Crystals that contain barium: band gap and effective electron mass

Calculations with PBEsol, performed in SIESTA, provide the band gap and effective electron mass of 10 crystals that contain barium, which are shown in the table. Before these calculations, the structures had been relaxed with r2SCAN.

| crystal | band gap (eV) | electron mass (mₑ) |
|---|---|---|
| BaSn2PbO6 (Amm2) | 0.9 | 0.286 |
| Ba2LaSbO6 (C2/m) | 3.9 | 0.575 |
| BaCaTi2O6 (P4/mmm) | 1.8 | 0.546 |
| Ba2YScSe5 (Cmc2_1) | 1.5 | 0.469 |
| Ba2Zr3SnO9 (P4/mmm) | 3.0 | 0.979 |
| Ba4Y2ScInSe10 (Cm) | 1.5 | 0.452 |
| BaSnO3 (cubic perovskite) | 0.5 | 0.123 |
| Ba3WO6 (R-3) | 3.0 | 0.951 |
| Ba2TaBiO6 (R-3) | 2.5 | 0.465 |
| BaCaSn2O6 (P4/mmm) | 0.9 | 0.167 |

In general, the effective electron mass is larger where the band gap is larger, with some exceptions. Not every pair follows this rule. With 3.9 eV against 3.0 eV, Ba2LaSbO6 has a larger band gap than Ba2Zr3SnO9, but its effective electron mass is smaller: 0.575 mₑ compared with 0.979 mₑ.